We calculated the Poisson's ratio and Young's modulus of 15 crystals that contain boron with PET-OMAD-S, using UPET 0.3.1, and list them in the following table.

| crystal | structure | Poisson's ratio | Young's modulus (GPa) |
|---|---|---|---|
| In2BP3 | I-4m2 | 0.309 | 97.6 |
| InB7As3P5 | Cm | 0.212 | 222.6 |
| Al3BP4 | P-43m | 0.274 | 130.8 |
| RbBC7 | Amm2 | 0.227 | 159.9 |
| ZrTa2B6 | R-3m | 0.197 | 468.6 |
| YScB4 | Pmmm | 0.138 | 358.5 |
| B3Sb2As | P3m1 | 0.215 | 193.4 |
| ZrNb2B6 | R-3m | 0.192 | 465.9 |
| In2B3P5 | Imm2 | 0.257 | 160.6 |
| ZrV2B6 | R-3m | 0.153 | 491.6 |
| B3P2N | P3m1 | 0.207 | 348.6 |
| GaBSbP | P3m1 | 0.232 | 140.1 |
| Al3BAs4 | R3m | 0.276 | 102.8 |
| Nb3BC | Pmc2_1 | 0.236 | 384.2 |
| Al5B2P7 | R3m | 0.280 | 125.1 |

The highest Poisson's ratio in the table belongs to In2BP3 (0.309), the lowest Poisson's ratio to YScB4 (0.138). The Young's modulus is usually lower where the Poisson's ratio is higher. ZrTa2B6 runs against this trend: its Poisson's ratio is higher than that of YScB4 (0.197 against 0.138), yet its Young's modulus is higher (468.6 GPa against 358.5 GPa). Averaged over the 3 crystals that contain aluminium, the Poisson's ratio is 0.277, against 0.215 for the rest.